## A survey of band gap and volume per atom in crystals that contain oxygen

The table below lists the calculated band gap and volume per atom of 13 crystals that contain oxygen, obtained with PBEsol in the unnamed code.

| crystal | structure | band gap (eV) | volume per atom (Å³) |
|---|---|---|---|
| La2TaSbO8 | Cm | 3.15 | 13.5 |
| ScMn2SbO6 | Fm-3m | 0.70 | 12.2 |
| TiMoPb2O6 | I4/m | 0.00 | 12.3 |
| NaSbO3 | R-3 | 2.84 | 13.1 |
| SrSc2ZrO6 | P4/mmm | 1.40 | 12.4 |
| Ba2ScNbO6 | P4/mmm | 0.58 | 13.8 |
| Hf2NbVO8 | I-4 | 0.00 | 10.6 |
| CsNbWO6 | Imma | 2.80 | 15.6 |
| FeSbO3 | P4mm | 0.15 | 12.8 |
| BaGa2O4 | P6_322 | 3.09 | 15.7 |
| LaLu3O6 | P3m1 | 3.83 | 13.4 |
| TiV7O16 | P1 | 0.00 | 10.0 |
| HfTiPb2O6 | I4/m | 2.15 | 12.9 |

Looking down the table, the crystals with a larger band gap mostly show a larger volume per atom as well. Not every crystal follows this pattern. Compare NaSbO3 and Ba2ScNbO6, whose band gap values are 2.84 eV and 0.58 eV, respectively. Although the band gap of NaSbO3 is larger, its volume per atom (13.1 Å³) is smaller than that of Ba2ScNbO6 (13.8 Å³). As a rule, PBEsol gives band gaps that are smaller than the measured values. It is worth keeping in mind that such calculations say nothing about whether every one of these crystals can be made. Some are known only on paper.